The table below lists the ionisation energy, mean nearest-neighbour distance and minimum direct gap of 8 films with (100) faces, all calculated with PBEsol in Quantum ESPRESSO.

| crystal | crystal structure | film | ionisation energy (eV) | mean nearest-neighbour distance (Å) | minimum direct gap (eV) |
|---|---|---|---|---|---|
| CO2(100) | P4_12_12 | 4.0 Å | 8.094 | 1.24 | 4.74 |
| CaSO4(100) | Cmcm | 10.5 Å | 7.453 | 1.63 | 5.80 |
| NbAlO4(100) | C2/m | 17.4 Å | 7.686 | 1.86 | 3.31 |
| HfTiO4(100) | P-42_1m | 9.4 Å | 7.559 | 1.89 | 3.02 |
| ZrTiO4(100) | C2/m | 18.2 Å | 7.355 | 1.91 | 3.14 |
| HfO2(100) | P4_2/nmc | 10.7 Å | 5.712 | 2.02 | 3.82 |
| ZnSn2O3(100) | C2/m | 13.3 Å | 4.807 | 2.06 | 1.82 |
| HgCdTe2(100) | Pmn2_1 | 4.6 Å | 5.366 | 2.74 | 1.89 |

In most cases, a crystal with a larger mean nearest-neighbour distance showed a smaller minimum direct gap. Against this tendency, the minimum direct gap of HfO2(100) (3.82 eV) was larger than that of HfTiO4(100) (3.02 eV), even though HfO2(100) had the larger mean nearest-neighbour distance (2.02 Å against 1.89 Å). Similar mean nearest-neighbour distance did not mean similar minimum direct gap here. For HfO2(100) and ZnSn2O3(100) the mean nearest-neighbour distance was 2.02 Å and 2.06 Å, while the minimum direct gap was 3.82 eV and 1.82 eV. The largest minimum direct gap in the table was found for CaSO4(100), at 5.80 eV. The smallest minimum direct gap was that of ZnSn2O3(100), at 1.82 eV.